Calculated density and mean nearest-neighbour distance for crystals of three elements

We ran vdW-DF-C09 calculations in SIESTA for 17 crystals of three elements. The table shows the resulting density and mean nearest-neighbour distance. The mean atomic mass is not a calculated result. It follows from the formula.

| crystal | structure | density (g/cm³) | mean nearest-neighbour distance (Å) | mean atomic mass (u) |
|---|---|---|---|---|
| Zn2Ga2S5 | P-3m1 | 4.57 | 2.44 | 47.83 |
| LiNbO3 | R3c | 4.64 | 1.93 | 29.57 |
| Al3Ni2Rh | P4/mmm | 6.71 | 2.51 | 50.21 |
| Pb2TeSe | Pmc2_1 | 8.14 | 3.09 | 155.24 |
| YInAu2 | Heusler | 12.09 | 2.99 | 149.42 |
| WSnS4 | P-6m2 | 6.13 | 2.51 | 71.80 |
| AlBAs2 | C2/m | 4.38 | 2.13 | 46.91 |
| Si2Ge2C | Cm | 4.14 | 2.15 | 42.69 |
| MgZnSe2 | R-3m | 5.26 | 2.67 | 61.91 |
| CaTiN2 | I-42d | 3.47 | 2.04 | 28.99 |
| ZrTiSe4 | P2/m | 5.50 | 2.59 | 75.83 |
| Ni3Pt3Pb2 | P-4m2 | 15.80 | 2.76 | 146.96 |
| AlBP2 | C2/m | 2.71 | 2.05 | 24.93 |
| CdPbO2 | P4mm | 8.74 | 2.30 | 87.90 |
| KScO2 | R-3m | 3.58 | 2.28 | 29.01 |
| TaVSe5 | P-1 | 6.89 | 2.45 | 89.54 |
| VFeO4 | Cmmm | 5.15 | 1.87 | 28.46 |

The density spans from 2.71 g/cm³ for AlBP2 to 15.80 g/cm³ for Ni3Pt3Pb2. Compare the mean atomic mass and density columns. Mostly, where the mean atomic mass is higher, the density is higher too. Take Si2Ge2C and VFeO4. The mean atomic mass of Si2Ge2C is higher (42.69 u vs. 28.46 u), but its density is lower (4.14 g/cm³ vs. 5.15 g/cm³). This goes against the trend. Si2Ge2C has the heavier atoms, but it is the less dense crystal. The reason is the space per atom. It is 17.119 Å³ for Si2Ge2C and 9.172 Å³ for VFeO4. Density is mean atomic mass over volume per atom. There is a further exception. Pb2TeSe has a higher mean atomic mass than Ni3Pt3Pb2, 155.24 u against 146.96 u. Its density, however, is lower. The values are 8.14 g/cm³ for Pb2TeSe and 15.80 g/cm³ for Ni3Pt3Pb2. Here the atomic mass does not decide the result. The atoms of Pb2TeSe are heavier, yet it is the less dense crystal. Each atom has 31.683 Å³ of space, against 15.447 Å³ in Ni3Pt3Pb2. Since density is mean atomic mass over volume per atom, that is the reason. Take the 3 crystals that contain lead. On average, their density is 10.89 g/cm³. The other crystals average 5.37 g/cm³.